The table lists 9 films with (11-20) faces with their band gap and electron affinity. All values come from BLYP calculations run in SIESTA 5.4.2. One point on the geometry. The structures come from an earlier relaxation with PBEsol.

| crystal | crystal structure | film | band gap (eV) | electron affinity (eV) |
|---|---|---|---|---|
| MgCdSeS(11-20) | P3m1 | 6.3 Å | 2.6 | 3.267 |
| GaInAs2(11-20) | P3m1 | 4.1 Å | 1.8 | 3.289 |
| ZnTe(11-20) | wurtzite | 8.6 Å | 2.4 | 2.634 |
| Al4C3(11-20) | R-3m | 8.3 Å | 1.0 | 3.284 |
| Ga3SbAsP(11-20) | P3m1 | 8.1 Å | 1.0 | 3.492 |
| YAlO3(11-20) | – | 8 Å, O at the surface | 4.2 | 2.013 |
| GaAlAs2(11-20) | R3m | 8.0 Å | 1.2 | 3.626 |
| LuYO3(11-20) | P3m1 | 5.4 Å | 2.5 | 0.914 |
| ScAlN2(11-20) | R-3m | 6.1 Å | 1.3 | 2.115 |

- The band gap and the electron affinity tend to go opposite ways. A larger band gap usually comes with a smaller electron affinity. There can be exceptions.
- MgCdSeS(11-20) and ScAlN2(11-20) break the pattern. The band gap of MgCdSeS(11-20) is larger: 2.6 eV against 1.3 eV. But its electron affinity is larger: 3.267 eV against 2.115 eV.
- Now split the table. 3 crystals contain gallium. Their mean band gap is 1.3 eV. The others average 2.3 eV.